Defect formation energy, maximum shift of a host atom and maximum gap near the Fermi level across point defects in crystals that contain sulfur

Here we have 6 point defects in crystals that contain sulfur, and for each one the defect formation energy, maximum shift of a host atom and maximum gap near the Fermi level were calculated with PBE+D4, using CP2K.

```
crystal     crystal structure                                                defect  defect formation energy (eV)  max. shift of a host atom (Å)  max. gap near the Fermi level (eV)
Cd8Te6SeS                Pmm2  Cd vacancy (next to 1 Se and 3 Te), cell of 31 atoms                          2.47                           0.42                                 0.7
RbLuS2                   R-3m                     Rb interstitial, cell of 29 atoms                          3.51                           0.64                                 2.3
Cd4Te2SeS                 R3m                          Se vacancy, cell of 31 atoms                          2.64                           0.99                                 0.4
Cd5HgTe3S3                 Pm            Cd vacancy (site 2 of 5), cell of 23 atoms                          2.28                           1.26                                 0.4
InSb3S6                   R3m             S vacancy (site 1 of 6), cell of 29 atoms                          1.53                           0.15                                 0.3
Cd2TeS                    R3m                      H interstitial, cell of 29 atoms                          1.23                           0.63                                 0.4
```

Looking across the table, a larger maximum gap near the Fermi level tends to come with a higher defect formation energy. An exception is the Cd vacancy in Cd8Te6SeS: its maximum gap near the Fermi level is larger than that of the Se vacancy in Cd4Te2SeS (0.7 eV against 0.4 eV), yet its defect formation energy is lower (2.47 eV against 2.64 eV). If you run down the column, the Rb interstitial in RbLuS2 has the highest defect formation energy at 3.51 eV, and the H interstitial in Cd2TeS has the lowest at 1.23 eV.